**Mean nearest-neighbour distance and density across crystals with the cubic perovskite structure**

We ran SevenNet-0 calculations in SevenNet 0.13.0 on 12 crystals with the cubic perovskite structure, and what you see in the table are the resulting mean nearest-neighbour distance and density. Unlike the other values, the mean atomic mass doesn't come from a calculation. The formula fixes it.

```
crystal	mean atomic mass (u)	mean nearest-neighbour distance (Å)	density (g/cm³)
CsTlF3	78.9	2.5970	5.93
CsSbO3	60.5	2.2691	6.83
CsCaF3	46.0	2.4803	3.97
BaInH3	51.0	2.3340	5.29
RbSnCl3	62.1	3.0275	2.95
LaFeO3	48.6	2.1416	6.51
NdCoO3	50.2	2.0593	7.58
NaMgF3	20.9	2.1409	2.80
CsCdCl3	70.3	2.8919	3.83
KNbO3	36.0	2.1970	4.47
CsNbO3	54.8	2.2561	6.28
NdNiO3	50.2	2.0668	7.49
```

For mean nearest-neighbour distance, the two ends are RbSnCl3 at 3.0275 Å and NdCoO3 at 2.0593 Å. Now compare mean nearest-neighbour distance with mean atomic mass: crystals with a larger mean nearest-neighbour distance mostly have a higher mean atomic mass too. If you compare KNbO3 with NdCoO3, it goes against the trend. KNbO3 has the larger mean nearest-neighbour distance (2.1970 Å against 2.0593 Å), and still its mean atomic mass (36.0 u) is lower than that of NdCoO3 (50.2 u).